Crystals that contain magnesium compared by mean nearest-neighbour distance, formation energy, Debye temperature and band gap

The table below lists the mean nearest-neighbour distance, formation energy, Debye temperature and band gap of 6 crystals that contain magnesium, as calculated with optB88-vdW in SIESTA.

\begin{tabular}{lrrrr}
\hline
crystal & mean nearest-neighbour distance (Å) & formation energy (eV/atom) & elastic Debye temperature (K) & band gap (eV) \\
\hline
Mg4SiSnO8 (F-43m) & 1.90 & -2.8159 & 663.52 & 2.9 \\
Mg4SiPbO8 (F-43m) & 1.92 & -2.6324 & 549.67 & 1.4 \\
Mg3Se2S (I-4m2) & 2.54 & -1.4918 & 285.01 & 2.8 \\
Mg2InAgSe4 (I-42m) & 2.61 & -0.8724 & 191.66 & 1.1 \\
Mg2Sn (antifluorite) & 2.95 & -0.2251 & 320.42 & 0.0 \\
LaMg (CsCl type) & 3.42 & -0.0996 & 232.28 & 0.0 \\
\hline
\end{tabular}

- Of all the crystals listed, Mg4SiSnO8 has the highest Debye temperature (663.52 K) and Mg2InAgSe4 the lowest (191.66 K).
- On the whole, the Debye temperature is lower where the formation energy is higher, though the tendency is not without exceptions.
- Not every pair fits, however. For Mg2Sn and Mg3Se2S the formation energy is −0.2251 eV/atom and −1.4918 eV/atom, and the Debye temperature is 320.42 K and 285.01 K, so the higher formation energy here goes with the higher Debye temperature.